Below are 12 crystals of two elements with their mean nearest-neighbour distance, minimum optical phonon frequency and maximum zone-centre phonon frequency without LO shift, each calculated with PET-OMAD-S using UPET 0.3.1.

\begin{tabular}{lrrr}
\hline
crystal & mean nearest-neighbour distance (Å) & min. optical phonon at Γ (cm⁻¹) & max. phonon at Γ, no LO shift (cm⁻¹) \\
\hline
TiAl4 (I4/mmm) & 2.80 & 76 & 291.29 \\
BaO2 (I4/mmm) & 1.87 & 159 & 885.13 \\
AuSb4 (C2/c) & 2.80 & 25 & 141.42 \\
LaSi (Pnma) & 2.80 & 82 & 313.11 \\
AlCo (P2\_13) & 2.36 & 129 & 413.38 \\
SiSn9 (R3m) & 2.75 & 23 & 308.02 \\
CO2 (C222\_1) & 1.38 & -126 & 1234.03 \\
Sn5Sb (Cm) & 3.02 & 34 & 131.36 \\
InBr (Cmcm) & 2.99 & 22 & 96.90 \\
Mg3As2 (P-3m1) & 2.66 & 109 & 283.46 \\
ScAu2 (I4/mmm) & 2.85 & 98 & 221.59 \\
ReMo (Cmm2) & 2.68 & -28 & 236.58 \\
\hline
\end{tabular}

- No crystal here exceeds Sn5Sb in mean nearest-neighbour distance (3.02 Å), and none falls below CO2 (1.38 Å).
- A higher maximum zone-centre phonon frequency without LO shift generally goes along with a smaller mean nearest-neighbour distance in this table, although the trend is not strict.
- Against the trend, the mean nearest-neighbour distance of LaSi is larger than that of Mg3As2, 2.80 Å against 2.66 Å, although its maximum zone-centre phonon frequency without LO shift is higher, 313.11 cm⁻¹ against 283.46 cm⁻¹.

In the phonon table, a minus sign denotes an imaginary frequency. The presence of one means that the structure does not remain stable in this form.